# Calculated minimum direct gaps of crystals that contain phosphorus

For this exercise I calculated the minimum direct gaps of 10 crystals that contain phosphorus with HSEsol, running VASP 6.6.1, and collected the results in the table below. I took crystal structures that had already been relaxed with PBE. The mean atomic mass column is taken from the formula, not from the calculations.

```
crystal,structure,minimum direct gap (eV),mean atomic mass (u)
AlSb4P5,R3m,1.038,67
AlIn4P5,R3m,1.482,64
GaInP2,P3m1,1.239,62
ZrCoP,half-Heusler,2.803,60
AlGa2SbP2,P3m1,0.337,58
GaP,wurtzite,2.015,50
Al2InP3,P3m1,2.532,44
NiP2,C2/c,1.486,40
AlP,zinc blende,3.904,29
AlPO4,C222_1,7.255,20
```

The minimum direct gap ranges from 0.337 eV for AlGa2SbP2 up to 7.255 eV for AlPO4. I see a tendency for minimum direct gap and mean atomic mass to move in opposite directions, with some exceptions.

Compare AlIn4P5 with AlGa2SbP2: with minimum direct gap values of 1.482 eV and 0.337 eV, the minimum direct gap of AlIn4P5 is larger. Its mean atomic mass, however, is higher, at 64 u against 58 u. A similar minimum direct gap does not guarantee a similar mean atomic mass. For AlIn4P5 I get 1.482 eV and 64 u, for NiP2 1.486 eV and 40 u.